### Computed volume per atom and density for crystals of two elements

Using VASP, PBE calculations were carried out for 10 crystals of two elements. The table holds their calculated volume per atom and density.

| crystal | structure | volume per atom (Å³) | density (g/cm³) |
|---|---|---|---|
| Al2Cl | antifluorite | 28.16 | 1.8 |
| NaB4 | P-3m1 | 10.68 | 2.1 |
| BP | Pbcn | 13.78 | 2.5 |
| MnH5 | R-3m | 6.51 | 2.5 |
| Al4Ni | P-3m1 | 15.00 | 3.7 |
| Ge4P | P6/mmm | 26.03 | 4.1 |
| ZrC7 | P-43m | 8.22 | 4.4 |
| VSi2 | P6/mmm | 13.11 | 4.5 |
| Sn2S | antifluorite | 28.07 | 5.3 |
| TaH | P4/mmm | 11.54 | 13.1 |

Of all entries, Al2Cl gave the largest volume per atom (28.16 Å³) and MnH5 the smallest (6.51 Å³). Across the entries, the density and the volume per atom varied without a clear pattern between them. The relation used was density = mean atomic mass / volume per atom, with mass in u and volume in Å³, and a factor of 1.6605 for conversion to g/cm³.